Below you will find 8 crystals with the zinc-blende structure, together with their maximum zone-centre phonon frequency without LO shift and bulk modulus. These numbers were calculated using the unnamed code and r2SCAN. Only the mean atomic mass column was not calculated in this way: it is taken from the formula.

```
crystal  max. phonon at Γ, no LO shift (cm⁻¹)  mean atomic mass (u)  bulk modulus (GPa)
AlN                                     663.0                  20.5               210.3
CuS                                     273.7                  47.8                93.3
AlP                                     439.3                  29.0                90.5
AlAs                                    357.7                  51.0                75.9
CuTe                                    185.0                  95.6                62.3
AlSb                                    314.1                  74.4                55.7
HgSe                                    115.3                 139.8                50.1
HgTe                                    100.5                 164.1                40.1
```

There is a tendency here: the higher the mean atomic mass, the lower the bulk modulus. It does not hold for every pair. Compared with AlP, CuS has the higher mean atomic mass (47.8 u against 29.0 u), yet its bulk modulus of 93.3 GPa is higher than the 90.5 GPa of AlP. For AlN 210.3 GPa, AlP 90.5 GPa, AlAs 75.9 GPa, AlSb 55.7 GPa, where a single element moves down its group, the bulk modulus falls steadily from one crystal to the next.